Minimum direct gap and ionisation energy for a set of films that contain silicon

Here are calculated values for 16 films that contain silicon, covering minimum direct gap and ionisation energy, obtained with r2SCAN using VASP 6.6.1.

<table>
<tr><th>crystal</th><th>crystal structure</th><th>film</th><th>minimum direct gap (eV)</th><th>ionisation energy (eV)</th></tr>
<tr><td>SiGe3(010)</td><td>Imm2</td><td>19.6 Å, H-capped</td><td>0.57</td><td>4.299</td></tr>
<tr><td>Si2Ge3Sn(100)</td><td>I-4m2</td><td>8.1 Å, H-capped</td><td>1.07</td><td>4.474</td></tr>
<tr><td>Si5C(100)</td><td>I-4m2</td><td>3.6 Å, H-capped</td><td>1.18</td><td>4.496</td></tr>
<tr><td>SiGe(0001)</td><td>P-6m2</td><td>6.4 Å, H-capped</td><td>1.54</td><td>4.723</td></tr>
<tr><td>Si5Sn(11-20)</td><td>P3m1</td><td>7.9 Å, H-capped</td><td>1.40</td><td>4.826</td></tr>
<tr><td>Si3Ge2(001)</td><td>C2/m</td><td>16.1 Å, H-capped</td><td>1.22</td><td>4.830</td></tr>
<tr><td>Si3H(111)</td><td>–</td><td>9 Å, H-capped, H at the surface</td><td>2.16</td><td>4.959</td></tr>
<tr><td>HfSi4C5(100)</td><td>I-4</td><td>7.1 Å</td><td>0.24</td><td>5.247</td></tr>
<tr><td>Li2SiO3(110)</td><td>Cmc2_1</td><td>9.3 Å</td><td>4.98</td><td>5.983</td></tr>
<tr><td>Si3N4(0001)</td><td>P6_3/m</td><td>4.4 Å</td><td>1.77</td><td>5.995</td></tr>
<tr><td>SiGeSnN4(010)</td><td>P2_1/m</td><td>6.3 Å</td><td>1.00</td><td>6.123</td></tr>
<tr><td>CdAg2SiS4(100)</td><td>I-42m</td><td>5.5 Å</td><td>2.79</td><td>6.152</td></tr>
<tr><td>Si2N2O(110)</td><td>Cmc2_1</td><td>14.2 Å</td><td>4.49</td><td>6.930</td></tr>
<tr><td>LaTaSiGeO8(100)</td><td>I-4m2</td><td>10.4 Å</td><td>3.08</td><td>7.152</td></tr>
<tr><td>HfSiO4(110)</td><td>I4_1/amd</td><td>9.3 Å</td><td>5.10</td><td>8.240</td></tr>
<tr><td>SiO2(110)</td><td>C222_1</td><td>4.3 Å</td><td>6.44</td><td>8.774</td></tr>
</table>

The minimum direct gap is largest for SiO2(110), at 6.44 eV, and smallest for HfSi4C5(100), at 0.24 eV. Crystals with a higher ionisation energy tend to have a larger minimum direct gap as well, though the trend is not strict. This does not hold for SiGeSnN4(010) and SiGe(0001): the ionisation energy of SiGeSnN4(010) is higher (6.123 eV compared with 4.723 eV), but its minimum direct gap is smaller, 1.00 eV against 1.54 eV. Li2SiO3(110) and Si3N4(0001) are close in ionisation energy (5.983 eV compared with 5.995 eV) while their minimum direct gap values, 4.98 eV and 1.77 eV, are well apart. The mean minimum direct gap is 4.82 eV over the 5 crystals that contain oxygen and 1.36 eV over the others.